**The ionisation energy, electron affinity and minimum direct gap of films with (100) faces**

For this exercise, the ionisation energy, electron affinity and minimum direct gap of 16 films with (100) faces were calculated with PBE+D3, using GPAW 26.7.0, and collected in the table below. We took the crystal structures as previously relaxed with PBEsol.

| crystal | crystal structure | film | ionisation energy (eV) | electron affinity (eV) | minimum direct gap (eV) |
|---|---|---|---|---|---|
| Si5C(100) | I-4m2 | 3.6 Å, H-capped | 4.274 | 3.28 | 1.00 |
| BaHCl(100) | – | 9 Å, Ba at the surface | 4.865 | 1.26 | 3.61 |
| BaPbH2Cl2(100) | – | 9 Å, Pb at the surface | 4.979 | 2.77 | 2.31 |
| Ga3As2P(100) | Imm2 | 7.9 Å | 4.999 | 3.90 | 1.30 |
| AlGa2As2P(100) | I-4m2 | 4.0 Å | 5.411 | 3.72 | 1.69 |
| Al3Cu2AgO6(100) | C2/m | 12.9 Å | 5.463 | 5.01 | 0.47 |
| AlGa2P3(100) | I-4m2 | 7.7 Å | 5.521 | 4.24 | 1.82 |
| BaSrH2Cl2(100) | – | 9 Å, Sr at the surface | 5.625 | 1.65 | 4.04 |
| GaAlN2(100) | Pmn2_1 | 9.4 Å | 5.872 | 3.38 | 2.49 |
| BaCaH2Cl2(100) | – | 9 Å, Ca at the surface | 5.994 | 2.11 | 3.98 |
| SnSiO4(100) | Pmn2_1 | 8.9 Å | 6.376 | 5.79 | 0.58 |
| Na5Br2Cl3(100) | C2/m | 9.1 Å | 6.393 | 2.00 | 4.41 |
| AgIO4(100) | I-42m | 13.0 Å | 6.535 | 6.21 | 0.36 |
| Ga2O3(100) | C2/m | 17.9 Å | 7.019 | 4.73 | 2.29 |
| Sn3PbO8(100) | Cmmm | 6.8 Å | 7.516 | 6.53 | 0.99 |
| Mg3H2Cl4(100) | I4/mmm | 10.9 Å | 7.573 | 3.35 | 4.28 |

Reading down the column, we found the largest minimum direct gap for Na5Br2Cl3(100) (4.41 eV) and the smallest minimum direct gap for AgIO4(100) (0.36 eV). As a rule, though not without exceptions, the crystals with the larger electron affinity were those with the smaller minimum direct gap. This did not hold for Ga2O3(100) and Si5C(100). Although the electron affinity was larger for Ga2O3(100) (4.73 eV) than for Si5C(100) (3.28 eV), the minimum direct gap of Ga2O3(100) (2.29 eV) was larger than that of Si5C(100) (1.00 eV). The comparison of Mg3H2Cl4(100) and BaHCl(100) gave a further exception. For Mg3H2Cl4(100) the electron affinity came out larger, at 3.35 eV against 1.26 eV, and the minimum direct gap came out larger, at 4.28 eV against 3.61 eV. Although their electron affinities were close (3.38 eV for GaAlN2(100), 3.35 eV for Mg3H2Cl4(100)), the minimum direct gaps differed clearly: 2.49 eV against 4.28 eV.